For 9 crystals of space group C2/m we now have mean nearest-neighbour distance, density and formation energy, calculated at the vdW-DF-cx level in SIESTA 5.4.2. They are all in the table.

```
crystal   mean nearest-neighbour distance (Å)  density (g/cm³)  formation energy (eV/atom)
LaAgW2O8                               1.9373             7.46                       -2.43
TaNO                                   1.9468             8.67                       -2.23
Na5In3O4                               2.3396             4.09                       -1.11
NbPt2S6                                2.4208             6.60                       -0.77
Ta2Se3S2                               2.4636             7.21                       -0.83
SiGeSn2                                2.5583             4.92                        0.11
Hf3NbSe8                               2.6039             7.32                       -1.09
Hf3SnSe8                               2.6376             7.10                       -0.99
NbPt2Te6                               2.7359             8.75                       -0.21
```

The density of NbPt2Te6 is highest in the table at 8.75 g/cm³, while that of Na5In3O4 is lowest at 4.09 g/cm³. In this table, density and formation energy don't show any clear relation. A close match in density doesn't mean a close formation energy. Compare LaAgW2O8 (7.46 g/cm³, -2.43 eV/atom) with Hf3NbSe8 (7.32 g/cm³, -1.09 eV/atom).